**Results for the effective hole mass, minimum direct gap and effective electron mass of crystals that contain bismuth**

We calculated the effective hole mass, minimum direct gap and effective electron mass of 6 crystals that contain bismuth with PBE, using FLEUR, and collected the results in the table below. The calculations were carried out on structures relaxed with PBEsol.

| crystal | structure | hole mass (mₑ) | minimum direct gap (eV) | electron mass (mₑ) |
|---|---|---|---|---|
| TlBiI4 | Cmmm | 0.42 | 1.007 | 0.30 |
| AlBiO3 | R3m | 1.27 | 2.962 | 0.31 |
| NaBiTeSe | P3m1 | 0.15 | 0.846 | 0.31 |
| Li3Bi | Fm-3m | 0.21 | 1.104 | 0.35 |
| LiBiO3 | R-3 | 3.23 | 1.478 | 0.36 |
| ScAl2BiO6 | P-3m1 | 1.29 | 2.516 | 0.44 |

The largest minimum direct gap in the table was found for AlBiO3, at 2.962 eV, and the smallest for NaBiTeSe, at 0.846 eV. A larger effective hole mass was, as a rule, accompanied by a larger minimum direct gap. One deviation concerned LiBiO3 and AlBiO3. Although LiBiO3 had the larger effective hole mass, with 3.23 mₑ against 1.27 mₑ, its minimum direct gap (1.478 eV) was smaller than that of AlBiO3 (2.962 eV). A mean minimum direct gap of 2.319 eV was found for the 3 crystals that contain oxygen, and one of 0.986 eV for the rest.